### Crystals of two elements: mean nearest-neighbour distance and longitudinal speed of sound

The table below lists the mean nearest-neighbour distance and longitudinal speed of sound of 12 crystals of two elements, all calculated with PBEsol in GPAW.

| crystal | mean nearest-neighbour distance (Å) | longitudinal speed of sound (km/s) |
|---|---|---|
| SrLi3 (Fm-3m) | 3.3734 | 3.2 |
| SrAl2 (cubic Laves) | 3.0707 | 5.5 |
| BiSb (R3m) | 2.9990 | 2.9 |
| Al3Sn (Cmmm) | 2.9701 | 4.3 |
| FePd3 (Cu3Au type) | 2.7098 | 5.3 |
| Fe3Sb (Cu3Au type) | 2.6645 | 4.7 |
| ZnPd (P4/mmm) | 2.6281 | 4.9 |
| WSi2 (P6_222) | 2.5646 | 6.7 |
| Si7Ge (Amm2) | 2.3594 | 7.9 |
| ScN (NiAs type) | 2.2593 | 9.4 |
| WC (rock salt) | 2.1728 | 6.3 |
| ZnO (wurtzite) | 1.9699 | 5.9 |

- The longitudinal speed of sound ranges from 2.9 km/s for BiSb to 9.4 km/s for ScN.
- A higher longitudinal speed of sound usually goes together with a smaller mean nearest-neighbour distance in this table.
- A case that does not fit is that of SrAl2 and Fe3Sb. The longitudinal speed of sound is 5.5 km/s for SrAl2 and 4.7 km/s for Fe3Sb, and the mean nearest-neighbour distance is 3.0707 Å and 2.6645 Å, so the crystal with the higher longitudinal speed of sound here has the larger mean nearest-neighbour distance.
- Likewise, Si7Ge has a higher longitudinal speed of sound than ZnO (7.9 km/s and 5.9 km/s, respectively), and yet its mean nearest-neighbour distance is larger, with 2.3594 Å compared with 1.9699 Å.